# Crystals of space group Pm that contain nitrogen, with density and band gap

Here are 11 crystals of space group Pm that contain nitrogen. The density and band gap in each row come from r2SCAN calculations run in the unnamed plane-wave code.

```
crystal      density (g/cm³)  band gap (eV)
Al5Ga3N8                 4.4           3.78
HfSi4GeN8                4.8           3.31
AlGaBN3                  4.6           3.22
ZrSi4GeN8                3.9           3.00
Si3GeSn2N8               4.8           2.48
TiSi4GeN8                3.6           2.40
YScAl2In2N6              6.1           2.04
GeSn5N8                  5.8           0.69
Nb2CN                    8.0           0.00
TiNb2CN2                 6.7           0.00
TaWCN                   15.2           0.00
```

Crystals with a higher density mostly have a smaller band gap. TiSi4GeN8 and HfSi4GeN8 are one counterexample. The density of HfSi4GeN8 (4.8 g/cm³) is higher than that of TiSi4GeN8 (3.6 g/cm³), but the band gap of HfSi4GeN8 (3.31 eV) is larger than that of TiSi4GeN8 (2.40 eV). Down one group of the periodic table: TiSi4GeN8 2.40 eV, ZrSi4GeN8 3.00 eV, HfSi4GeN8 3.31 eV. The band gap goes up at each step. Split the table: 3 crystals contain carbon. Their mean band gap is 0.00 eV, against 2.62 eV for the rest.